Point defects in crystals that contain germanium compared by outward shift of the neighbours and maximum shift of a host atom

The table below lists the outward shift of the neighbours and maximum shift of a host atom of 13 point defects in crystals that contain germanium. All values were calculated with LDA in VASP.

| crystal | crystal structure | defect | mean outward shift of neighbours (Å) | max. shift of a host atom (Å) |
|---|---|---|---|---|
| Co4Si3Ge | R3 | Co vacancy (next to 6 Co, 2 Ge and 5 Si), cell of 31 atoms | -0.033 | 0.113 |
| Si3Ge3N8 | P-6 | N vacancy (next to 3 Ge), cell of 27 atoms | -0.115 | 0.115 |
| Mg2SiGeO6 | R3 | Ge-on-Mg antisite (site 2 of 2), cell of 40 atoms | 0.115 | 0.133 |
| SiGe2Sn | P3m1 | Ge-on-Sn antisite (site 2 of 3), cell of 36 atoms | -0.139 | 0.160 |
| Ge2SnTe2Se | P3m1 | Se-on-Ge antisite (next to 6 Te), cell of 24 atoms | 0.049 | 0.182 |
| Ru4Si3Ge | R3 | Ru vacancy (next to 1 Ge, 6 Ru and 6 Si), cell of 31 atoms | -0.058 | 0.187 |
| Si5Ge2C3 | R3m | C-on-Si antisite (site 5 of 5), cell of 30 atoms | -0.235 | 0.253 |
| Ge2SiN4 | P2_1/m | Si vacancy, cell of 27 atoms | 0.057 | 0.277 |
| Hf3Cu4Ge2 | P-62m | Hf vacancy, cell of 26 atoms | -0.033 | 0.348 |
| SiGeSn2O8 | Cmm2 | O vacancy (site 3 of 4), cell of 23 atoms | -0.066 | 0.364 |
| Si2GeC | R3m | Ge-on-C antisite, cell of 28 atoms | 0.346 | 0.430 |
| Si14GeSn | P-42m | Si vacancy (site 3 of 5), cell of 31 atoms | -0.416 | 0.440 |
| Si2Ge | P-3m1 | Ge vacancy, +1% biaxial strain in the (0001) plane, cell of 23 atoms | -0.213 | 0.449 |

Of all the crystals in the table, the Ge vacancy in Si2Ge has the largest maximum shift of a host atom, 0.449 Å, and the Co vacancy in Co4Si3Ge has the smallest, 0.113 Å. The outward shift of the neighbours does not follow the maximum shift of a host atom in any clear way for these crystals.